A comparison of crystals that contain lead by shear modulus, elastic constant C11 and bulk modulus

In the table I have put together the shear modulus, elastic constant C11 and bulk modulus of 8 crystals that contain lead. I calculated every value myself in UPET 0.3.1 at the PET-OMat-S level.

| crystal | shear modulus (GPa) | C11 (GPa) | bulk modulus (GPa) |
|---|---|---|---|
| TiRuPb2O6 (P4/mmm) | 69.8 | 255 | 167.3 |
| Rh4PbAs (R-3m) | 26.9 | 173 | 150.4 |
| Cd2GePbO6 (R3) | 60.3 | 246 | 126.7 |
| ThPtPb (P-62m) | 36.0 | 157 | 106.8 |
| Si14SnPb (P-42m) | 47.4 | 123 | 76.0 |
| BaPb2S3 (P-3m1) | 25.9 | 80 | 47.0 |
| MnFePb4Te2Se4 (P3m1) | 19.3 | 64 | 45.8 |
| Mg10ZnPb (P-62m) | 11.9 | 52 | 34.2 |

The bulk modulus ranges from 34.2 GPa for Mg10ZnPb to 167.3 GPa for TiRuPb2O6. When I compared the elastic constant C11 with the bulk modulus, a higher elastic constant C11 was most of the time linked to a higher bulk modulus. I noticed at least one case that does not fit. With 246 GPa, the elastic constant C11 of Cd2GePbO6 is higher than the 173 GPa of Rh4PbAs, but the bulk modulus of Cd2GePbO6 is lower, at 126.7 GPa against 150.4 GPa.